# Shear modulus, mean nearest-neighbour distance and band gap of crystals that contain yttrium, calculated values

For this sheet I ran r2SCAN calculations in the unnamed plane-wave code on 15 crystals that contain yttrium. The table gives the resulting shear modulus, mean nearest-neighbour distance and band gap.

| crystal | structure | shear modulus (GPa) | mean nearest-neighbour distance (Å) | band gap (eV) |
|---|---|---|---|---|
| YSc4N5 | I4/m | 154.26 | 2.22 | 0.420 |
| YAlO3 | Imma | 107.40 | 1.96 | 4.955 |
| YAlGaInO6 | R3 | 90.20 | 1.97 | 3.480 |
| GdYSc2O6 | Pmn2_1 | 88.97 | 2.12 | 4.604 |
| Y2O3 | Pnma | 74.57 | 2.27 | 3.300 |
| YAl3 | Cu3Au type | 68.73 | 3.00 | 0.000 |
| YH2 | fluorite | 57.12 | 2.25 | 0.000 |
| YSc3O6 | Pmn2_1 | 56.82 | 2.12 | 3.082 |
| Y5GaN6 | P-6m2 | 42.33 | 2.25 | 1.377 |
| Y2AlIn5 | I4/mmm | 30.46 | 3.22 | 0.000 |
| La2YH6F3 | R-3m | 26.49 | 2.26 | 2.620 |
| Y2Se3 | Immm | 26.39 | 2.85 | 1.714 |
| ThY3 | Cu3Au type | 22.23 | 3.59 | 0.000 |
| Y3Au3Se4S2 | R3 | 14.29 | 2.62 | 0.196 |
| YPb3 | Cu3Au type | 9.45 | 3.44 | 0.000 |

The shear modulus ranges from 9.45 GPa for YPb3 up to 154.26 GPa for YSc4N5. In most cases, the crystal with the higher shear modulus has the smaller mean nearest-neighbour distance. One counterexample is YAl3 compared with La2YH6F3. Its shear modulus is higher (68.73 GPa versus 26.49 GPa), while its mean nearest-neighbour distance is larger (3.00 Å versus 2.26 Å). The same happens for Y2O3 and YSc3O6. Of the two, Y2O3 has the higher shear modulus (74.57 GPa, compared with 56.82 GPa for YSc3O6), and still its mean nearest-neighbour distance, 2.27 Å, is larger than the 2.12 Å I get for YSc3O6. The mean shear modulus is 100.02 GPa among the 3 crystals that contain scandium and 47.47 GPa among the others.